### Crystals that contain selenium, calculated transverse speed of sound and volume per atom

Table lists 12 crystals that contain selenium with transverse speed of sound and volume per atom, calculated with PET-OMat-S in UPET 0.3.1.

| crystal | transverse speed of sound (km/s) | volume per atom (Å³) |
|---|---|---|
| Cd4Te2SeS (Cm) | 1.65 | 32.0 |
| Sn4Te2SeS (P4/mmm) | 1.92 | 29.8 |
| BeCd2Te2Se (I-4m2) | 1.91 | 29.3 |
| Pb2SeS (C2/m) | 1.79 | 28.5 |
| Cd12Te2SeS9 (P31m) | 1.81 | 28.0 |
| Mg3TeSeS (P3m1) | 2.19 | 27.9 |
| Cd3CoSe3S (Amm2) | 1.83 | 26.6 |
| Sc4MnZnSe8 (F-43m) | 2.25 | 24.5 |
| Ge5TeSe4 (C2/m) | 2.36 | 23.7 |
| Na3BSeS2 (C2/c) | 2.14 | 22.6 |
| CoPdSe2 (R-3m) | 1.91 | 18.6 |
| Ni3SeS (P3) | 2.61 | 14.3 |

Crystals with a higher transverse speed of sound mostly have a smaller volume per atom. Counterexample: transverse speed of sound of Mg3TeSeS is higher than that of CoPdSe2 (2.19 km/s, 1.91 km/s), yet the volume per atom of Mg3TeSeS is larger (27.9 Å³, 18.6 Å³). Crystals that contain cadmium: 4, mean transverse speed of sound 1.80 km/s. All others: mean 2.15 km/s.